Below are electron affinity and ionisation energy of 9 films with (001) faces that contain tin, all computed with PBE in VASP 6.6.1.

```
crystal         crystal structure                    film  electron affinity (eV)  ionisation energy (eV)
SnSe2(001)                  Fd-3m                   8.3 Å                    5.28                   5.646
Si2SnO6(001)                 C2/c                  10.2 Å                    5.87                   7.266
Ge2Sn3O10(001)                  –  8 Å, Ge at the surface                    6.87                   7.366
Sn(001)                   diamond        14.9 Å, H-capped                    4.67                   4.709
K2SnTe3(001)                 Cmce                   4.4 Å                    3.92                   5.400
SrSnO3(001)                  Pnma                   5.8 Å                    3.32                   5.229
SnS2(001)                   Fd-3m                   5.3 Å                    4.78                   5.934
Si2Sn3O10(001)                  –  8 Å, Si at the surface                    7.31                   7.716
SnO2(001)                    Pa-3                  10.3 Å                    6.82                   7.345
```

The electron affinity is mostly larger where the ionisation energy is higher. Compare K2SnTe3(001) with Sn(001). With 5.400 eV, K2SnTe3(001) has the higher ionisation energy (against 4.709 eV), yet its electron affinity of 3.92 eV is smaller than the 4.67 eV of Sn(001).